Crystals that contain germanium: effective electron mass and Young's modulus

The following table gathers the effective electron mass and Young's modulus of 8 crystals that contain germanium. All values come from calculations with PBEsol, carried out in VASP.

| crystal | electron mass (mₑ) | Young's modulus (GPa) |
|---|---|---|
| HfSi2GeO8 (C222) | 0.5 | 194.30 |
| YScSiGeO7 (P1) | 0.5 | 140.32 |
| HfGeO4 (I4_1/amd) | 0.4 | 240.91 |
| BaLiAgGeSe4 (I-4) | 0.4 | 43.54 |
| HfSiGeSnO8 (Cmm2) | 0.3 | 309.02 |
| MgGeO3 (R-3) | 0.3 | 252.19 |
| HfGe2SnO8 (Cmm2) | 0.3 | 282.81 |
| Sr2SiGeO6 (Fm-3m) | 0.2 | 342.92 |

The Young's modulus is highest for Sr2SiGeO6, where it reaches 342.92 GPa, and lowest for BaLiAgGeSe4, where it comes to 43.54 GPa. In most cases, a crystal with a larger effective electron mass has a lower Young's modulus, though this should be read as a tendency rather than a strict rule. Looking closely, HfSi2GeO8 and BaLiAgGeSe4 do not fit the pattern. The effective electron mass is 0.5 mₑ for HfSi2GeO8 and 0.4 mₑ for BaLiAgGeSe4, while the Young's modulus is 194.30 GPa for HfSi2GeO8 and 43.54 GPa for BaLiAgGeSe4, so the Young's modulus of HfSi2GeO8 is higher.